For 8 crystals that contain vanadium we compute the formation energy, net spin moment per atom and mean nearest-neighbour distance with PBEsol, using VASP 6.6.1, and collect the results in the table below. The formula of each crystal fixes its mean atomic mass, so this column is not a computed result.

```
crystal          mean atomic mass (u)  formation energy (eV/atom)  net moment per atom (μB)  mean nearest-neighbour distance (Å)
LiVPO5 (Pnma)                    21.1                      −2.432                     0.125                                 1.63
TiNb2VO8 (C2/m)                  34.4                      −2.755                     0.208                                 1.98
V2SeO2 (I4/mmm)                  42.6                      −1.571                     0.728                                 2.16
Nb2VMoO6 (R3)                    42.9                      −2.232                     0.233                                 2.02
Nb2VN3 (Immm)                    46.5                      −1.190                     0.143                                 2.12
Hf2TiVO8 (P2)                    48.6                      −3.166                     0.083                                 1.93
VCo3 (I4/mmm)                    56.9                      −0.153                     0.473                                 2.46
LaVZn2 (P4/mmm)                  80.2                       0.066                     0.439                                 2.73
```

- V2SeO2 shows the largest net spin moment per atom in the table (0.728 μB), while Hf2TiVO8 shows the smallest (0.083 μB).
- A larger net spin moment per atom tends to go with a larger mean nearest-neighbour distance in this table.
- One exception concerns V2SeO2 and LaVZn2: V2SeO2 has the larger net spin moment per atom, 0.728 μB compared with 0.439 μB, but its mean nearest-neighbour distance, 2.16 Å, is smaller than the 2.73 Å of LaVZn2.